This table lists the surface energy, mean nearest-neighbour distance and density of states near the Fermi level of 12 films that contain tantalum, as calculated with PBEsol in GPAW.

```
crystal,crystal structure,film,surface energy (J/m²),mean nearest-neighbour distance (Å),DOS within 0.2 eV of the Fermi level (states/eV per atom)
Ta4GaSe8(001),F-43m,5.2 Å,0.470,2.5186,0.66
HfTaO4(101),P4/mmm,11.5 Å,1.022,2.0872,0.55
TaGa3(100),I4/mmm,3.8 Å,1.792,2.6018,0.91
HfTaSi2(11-20),R-3m,3.7 Å,1.966,2.4716,0.52
TaSiC2(11-20),P6_3mc,6.4 Å,2.055,1.8888,0.26
TaNbAl6(010),C2/m,5.7 Å,2.194,2.6959,0.66
HfTa3(010),Cmmm,4.7 Å,2.333,2.7401,1.77
Zr2TaGe2(100),P4/mbm,10.4 Å,2.549,2.6626,0.84
Ta2NbP3(10-10),P-62m,14.8 Å,2.828,2.4945,0.37
TaAlOs2(110),Heusler,6.5 Å,3.109,2.6055,0.82
TaB(001),Cmcm,9.4 Å,3.815,2.0722,0.28
HfTa2C3(10-10),P-3m1,5.5 Å,4.123,2.0378,0.56
```

Of all entries, HfTa3(010) has the highest density of states near the Fermi level, at 1.77 states/eV per atom, and TaSiC2(11-20) the lowest, at 0.26 states/eV per atom. The table shows a tendency for a higher density of states near the Fermi level to go along with a larger mean nearest-neighbour distance. TaGa3(100) and TaNbAl6(010) go against this tendency. The density of states near the Fermi level of TaGa3(100) is higher (0.91 states/eV per atom against 0.66 states/eV per atom), but its mean nearest-neighbour distance is smaller (2.6018 Å against 2.6959 Å).